Let's start with the table. It holds the lattice parameter c, Fermi velocity and density of states near the Fermi level of 10 crystals of the CdI2 type, all computed with r2SCAN in VASP 6.6.1.

```
crystal	c (Å)	mean Fermi velocity (×10⁵ m/s)	DOS within 0.2 eV of the Fermi level (states/eV per atom)
Cr2C	4.228	3.8	0.720
W2C	4.643	7.1	0.450
Mo2C	4.650	6.5	0.467
Ag2O	4.876	3.8	0.589
SrSi2	5.160	6.5	0.172
MnFe2	5.942	3.0	1.599
Fe2Ni	6.201	3.2	0.910
NiRu2	6.328	3.8	1.367
MgAl2	7.131	12.2	0.338
AgAu2	7.224	13.7	0.258
```

- The density of states near the Fermi level and the Fermi velocity mostly pull in opposite directions here. Where the density of states near the Fermi level is higher, the Fermi velocity is usually lower.
- Not every pair fits. For MgAl2 the density of states near the Fermi level is 0.338 states/eV per atom and for SrSi2 it is 0.172 states/eV per atom, so MgAl2 is ahead there. Its Fermi velocity, however, is higher: 12.2 ×10⁵ m/s for MgAl2, 6.5 ×10⁵ m/s for SrSi2.
- The density of states near the Fermi level decreases steadily in Cr2C 0.720 states/eV per atom, Mo2C 0.467 states/eV per atom, W2C 0.450 states/eV per atom, where one element steps down its group in the periodic table.
- Of all the crystals here, MnFe2 has the highest density of states near the Fermi level, at 1.599 states/eV per atom, and SrSi2 has the lowest, at 0.172 states/eV per atom.